The table lists the effective electron mass, density, band gap and volume per atom of 6 crystals that contain scandium, calculated with vdW-DF-cx in SIESTA.

```json
[
  {"crystal": "ScGe2SbTe5", "structure": "P3m1", "electron mass (mₑ)": 0.271, "density (g/cm³)": 6.0, "band gap (eV)": 0.4, "volume per atom (Å³)": 29.28},
  {"crystal": "ScGa2InO6", "structure": "R3", "electron mass (mₑ)": 0.285, "density (g/cm³)": 5.9, "band gap (eV)": 2.6, "volume per atom (Å³)": 11.16},
  {"crystal": "Sc4GeTe7", "structure": "P-3m1", "electron mass (mₑ)": 0.654, "density (g/cm³)": 5.5, "band gap (eV)": 0.4, "volume per atom (Å³)": 28.71},
  {"crystal": "Y2ScAlN4", "structure": "Cmmm", "electron mass (mₑ)": 0.198, "density (g/cm³)": 5.1, "band gap (eV)": 0.4, "volume per atom (Å³)": 12.55},
  {"crystal": "Sc2GeSnO7", "structure": "Cm", "electron mass (mₑ)": 0.502, "density (g/cm³)": 4.4, "band gap (eV)": 3.1, "volume per atom (Å³)": 13.40},
  {"crystal": "KScH2F2", "structure": "R3m", "electron mass (mₑ)": 7.089, "density (g/cm³)": 2.5, "band gap (eV)": 3.4, "volume per atom (Å³)": 13.66}
]
```

When the crystals were compared pairwise, the one with the larger band gap usually had the lower density. For ScGa2InO6 and Y2ScAlN4, the relation was reversed: ScGa2InO6 had the larger band gap (2.6 eV, compared with 0.4 eV), yet its density (5.9 g/cm³) was higher than that of Y2ScAlN4 (5.1 g/cm³).